## Crystals with the cubic perovskite structure: calculated band gap, density and lattice parameter a

Listed below are the calculated band gap, density and lattice parameter a of 10 crystals with the cubic perovskite structure. The calculations were done with r2SCAN+D3(BJ) in the unnamed plane-wave code. Unlike the other columns, the mean atomic mass does not come from the calculations but simply from the formula.

| crystal | band gap (eV) | mean atomic mass (u) | density (g/cm³) | a (Å) |
|---|---|---|---|---|
| RbTaO3 | 2.534 | 62.9 | 8.02 | 4.02 |
| RbWO3 | 0.000 | 63.5 | 8.49 | 3.96 |
| TaAgO3 | 2.394 | 67.4 | 9.09 | 3.95 |
| LiTaO3 | 2.874 | 47.2 | 6.49 | 3.92 |
| KWO3 | 0.000 | 54.2 | 7.50 | 3.91 |
| SrTiO3 | 2.282 | 36.7 | 5.16 | 3.89 |
| AgWO3 | 0.000 | 67.9 | 9.60 | 3.89 |
| NaWO3 | 0.000 | 51.0 | 7.31 | 3.87 |
| LiWO3 | 0.000 | 47.8 | 6.92 | 3.86 |
| LaAlO3 | 4.032 | 42.8 | 6.60 | 3.78 |

Of all entries, AgWO3 shows the highest density, at 9.60 g/cm³, while SrTiO3 shows the lowest density, at 5.16 g/cm³. Looking down the table, one sees that the mean atomic mass mostly follows the density: crystals with a higher density usually have a higher mean atomic mass.

The trend does not hold for LaAlO3 and LiTaO3. Although LaAlO3 has the higher density of the two (6.60 g/cm³ against 6.49 g/cm³), its mean atomic mass is lower than that of LiTaO3 (42.8 u against 47.2 u). The density increases at each step of the series LiWO3 6.92 g/cm³, NaWO3 7.31 g/cm³, KWO3 7.50 g/cm³, RbWO3 8.49 g/cm³, in which one element moves down its group while the rest stays the same.